**Table of distance to the site's neighbours, change in volume per atom and density of states near the Fermi level for point defects in crystals that contain titanium**

I ran r2SCAN calculations in VASP 6.6.1 for 8 point defects in crystals that contain titanium. The table gives their distance to the site's neighbours, change in volume per atom and density of states near the Fermi level.

```json
[
  {"crystal": "Ti5Ga4", "crystal structure": "P6_3/mcm", "defect": "10% Hf", "mean distance to neighbours (Å)": 2.96, "change in volume (%)": 1.9, "DOS within 0.4 eV of the Fermi level (states/eV per atom)": 0.97},
  {"crystal": "TiAl3", "crystal structure": "I4/mmm", "defect": "8.33% Hg", "mean distance to neighbours (Å)": 2.85, "change in volume (%)": 2.2, "DOS within 0.4 eV of the Fermi level (states/eV per atom)": 0.41},
  {"crystal": "Ti4Si5Ge3", "crystal structure": "C2", "defect": "20% Sb", "mean distance to neighbours (Å)": 2.80, "change in volume (%)": 6.0, "DOS within 0.4 eV of the Fermi level (states/eV per atom)": 0.31},
  {"crystal": "TiN", "crystal structure": "rock salt", "defect": "3.7% Sc", "mean distance to neighbours (Å)": 2.17, "change in volume (%)": 0.6, "DOS within 0.4 eV of the Fermi level (states/eV per atom)": 0.40},
  {"crystal": "Hf2Ti3CN4", "crystal structure": "R-3m", "defect": "16.7% Zr", "mean distance to neighbours (Å)": 2.27, "change in volume (%)": 0.4, "DOS within 0.4 eV of the Fermi level (states/eV per atom)": 0.36},
  {"crystal": "Ti5Al10Ru", "crystal structure": "P4mm", "defect": "20% Hf", "mean distance to neighbours (Å)": 2.87, "change in volume (%)": 2.1, "DOS within 0.4 eV of the Fermi level (states/eV per atom)": 0.47},
  {"crystal": "Ti2PBr", "crystal structure": "P-6m2", "defect": "25% Se, +2% biaxial strain in the (0001) plane", "mean distance to neighbours (Å)": 2.68, "change in volume (%)": -2.0, "DOS within 0.4 eV of the Fermi level (states/eV per atom)": 0.83},
  {"crystal": "Ti", "crystal structure": "hcp", "defect": "2.78% Mg", "mean distance to neighbours (Å)": 2.93, "change in volume (%)": 0.4, "DOS within 0.4 eV of the Fermi level (states/eV per atom)": 1.06}
]
```

Crystals with a higher density of states near the Fermi level mostly have a larger distance to the site's neighbours as well. It is a tendency, not a strict rule. Compare TiN with 3.7% Sc with Ti4Si5Ge3 with 20% Sb. TiN with 3.7% Sc has the higher density of states near the Fermi level of the two, 0.40 states/eV per atom against 0.31 states/eV per atom. Its distance to the site's neighbours is still smaller, 2.17 Å against 2.80 Å. For distance to the site's neighbours, Ti5Ga4 with 10% Hf is at the top with 2.96 Å. TiN with 3.7% Sc is at the bottom with 2.17 Å.